Listed below are 10 point defects in crystals that contain nitrogen together with their maximum atomic spin moment and maximum gap near the Fermi level. These values were obtained from calculations with SCAN performed in VASP 6.6.1. These calculations were performed on structures relaxed in advance with PBE.

| crystal | crystal structure | defect | max. spin moment of an atom (μB) | max. gap near the Fermi level (eV) |
|---|---|---|---|---|
| Si3N4 | I-43d | V-doped, cell of 28 atoms | 1.0 | 0.984 |
| Sc3In2N5 | C2/m | 11.1% Ti | 0.6 | 1.675 |
| AlBN2 | P-4m2 | Al vacancy, cell of 31 atoms | 0.5 | 2.009 |
| YScAlN3 | Pm | Al vacancy (6-fold site), cell of 23 atoms | 0.4 | 0.479 |
| MgSiN2 | P3m1 | C-doped, cell of 36 atoms | 0.4 | 0.538 |
| ScAlN2 | P3m1 | Ge-doped, cell of 36 atoms | 0.3 | 1.291 |
| AlN | P6_3/mmc | N interstitial, cell of 49 atoms | 0.3 | 2.545 |
| Mg2SiSnN4 | C2 | Bi-doped, cell of 32 atoms | 0.2 | 1.163 |
| AlGa5N6 | P31m | Al interstitial, cell of 37 atoms | 0.2 | 1.062 |
| Si3Ge3N8 | R3 | N vacancy (next to 3 Ge), cell of 27 atoms | 0.1 | 1.631 |

The maximum gap near the Fermi level did not follow the maximum atomic spin moment in any recognizable way among these crystals. The maximum gap near the Fermi level ranged from 0.479 eV for the Al vacancy in YScAlN3 to 2.545 eV for the N interstitial in AlN.